Here are 6 films that contain lead with their band gap and mean nearest-neighbour distance, all calculated with PBEsol in the unnamed code.

| crystal | crystal structure | film | band gap (eV) | mean nearest-neighbour distance (Å) |
|---|---|---|---|---|
| BaPb3(0001) | R-3m | 22.9 Å | 0.0 | 3.3595 |
| Ba5In6Pb9(0001) | – | 14 Å, In at the surface | 0.0 | 3.3584 |
| Ba5Sn6Pb9(0001) | – | 14 Å, Sn at the surface | 0.0 | 3.2787 |
| Ba5Pb9Sb6(0001) | – | 14 Å, Sb at the surface | 0.0 | 3.3004 |
| SnPb4TeSe4(010) | R3m | 6.5 Å | 0.4 | 2.7725 |
| Pb2TeSe(010) | C2/m | 17.8 Å | 0.6 | 2.9572 |

SnPb4TeSe4(010) has the smallest mean nearest-neighbour distance, 2.7725 Å, and BaPb3(0001) the largest, 3.3595 Å. Crystals with a larger mean nearest-neighbour distance mostly have a smaller band gap, though not without exception. Against this tendency, Pb2TeSe(010) has a larger mean nearest-neighbour distance than SnPb4TeSe4(010) (2.9572 Å against 2.7725 Å) and yet a larger band gap (0.6 eV against 0.4 eV).